**Crystals of space group P6_3mc: elastic constant C44 and elastic constant C12**

For 10 crystals of space group P6_3mc we calculated the elastic constant C44 and elastic constant C12 with MACE-MPA-0, running MACE, and the results are summarised below.

```
crystal   C44 (GPa)  C12 (GPa)
Mg2HgS3          15         46
ZnHg3S4          15         43
CaIn2SbP         22         23
Zn2CdO3          23         87
Be2HgS3          30         43
MoC              40        362
SnC              41        108
MgScPtSi         52        128
VGaC2            54        138
VAlC2            70        162
```

Of the crystals listed, 4 contain carbon. Their mean elastic constant C44 is 51 GPa, compared with 26 GPa for the rest. Crystals with a higher elastic constant C12 tend to have a higher elastic constant C44 as well. One exception is MoC, whose elastic constant C12 of 362 GPa is higher than the 128 GPa of MgScPtSi, whilst its elastic constant C44, 40 GPa, is lower than 52 GPa.